## Films that contain tantalum: work function and density of states near the Fermi level

The table lists the work function and density of states near the Fermi level of 8 films that contain tantalum, calculated with vdW-DF-cx in VASP 6.6.1. Before these calculations, each structure was relaxed with PBE.

| crystal | crystal structure | film | work function (eV) | DOS within 0.2 eV of the Fermi level (states/eV per atom) |
|---|---|---|---|---|
| TiTa2Mo3(100) | – | 10 Å, Ti at the surface | 3.78 | 1.25 |
| Ta2NbMo3(100) | – | 10 Å, Nb at the surface | 3.94 | 1.33 |
| TaNb2C3(001) | Immm | 19.0 Å | 4.04 | 0.42 |
| TaMo(100) | – | 10 Å, Ta at the surface | 4.06 | 1.27 |
| TaW2MoSi8(100) | – | 9 Å, Ta at the surface | 4.28 | 0.53 |
| TaGe2(0001) | P6_222 | 9.1 Å | 4.53 | 0.65 |
| TaNbAsP(010) | Imm2 | 5.1 Å | 4.58 | 0.97 |
| TiTa(010) | Cmmm | 18.6 Å | 4.67 | 1.80 |

TiTa(010) has the largest work function in the table (4.67 eV), and TiTa2Mo3(100) has the smallest work function (3.78 eV). The work function and the density of states near the Fermi level show no consistent connection here. Although TaNb2C3(001) and TaMo(100) are close in work function (4.04 eV and 4.06 eV), the density of states near the Fermi level of TaNb2C3(001) is 0.42 states/eV per atom and that of TaMo(100) is 1.27 states/eV per atom.